**Calculated mean nearest-neighbour distance, elastic constant C44 and bulk modulus for crystals that contain indium**

For 9 crystals that contain indium, mean nearest-neighbour distance, elastic constant C44 and bulk modulus were calculated with PET-OMAD-S, using UPET 0.3.1. The results are collected below.

| crystal | mean nearest-neighbour distance (Å) | C44 (GPa) | bulk modulus (GPa) |
|---|---|---|---|
| TiInCu2 (Heusler) | 2.67 | 78.75 | 124.92 |
| TiInAg2 (Heusler) | 2.83 | 67.36 | 108.67 |
| InAg6Si (P4/mmm) | 2.84 | 31.31 | 103.95 |
| AlGaIn2Sb4 (P-42m) | 2.71 | 30.33 | 43.85 |
| Ga4InSb3As2 (R3m) | 2.57 | 23.42 | 50.67 |
| Al2In2Sb3P (P3m1) | 2.60 | 21.65 | 50.87 |
| Y2InPdGe4 (P4/mmm) | 2.94 | 19.35 | 84.23 |
| Al2InBSb4 (P3m1) | 2.54 | 15.57 | 53.78 |
| La6MgIn (P4/mmm) | 3.51 | 13.60 | 34.32 |

Bulk modulus and elastic constant C44 mostly change together, with higher bulk moduli going along with higher elastic constants C44. Y2InPdGe4 and AlGaIn2Sb4 go against this. Y2InPdGe4 has the higher bulk modulus (84.23 GPa against 43.85 GPa), yet its elastic constant C44, 19.35 GPa, is lower than that of AlGaIn2Sb4, 30.33 GPa. The mean bulk modulus is 49.79 GPa among the 4 crystals that contain antimony and 91.22 GPa among the others. At 124.92 GPa, the bulk modulus of TiInCu2 is the highest in the table. At 34.32 GPa, that of La6MgIn is the lowest.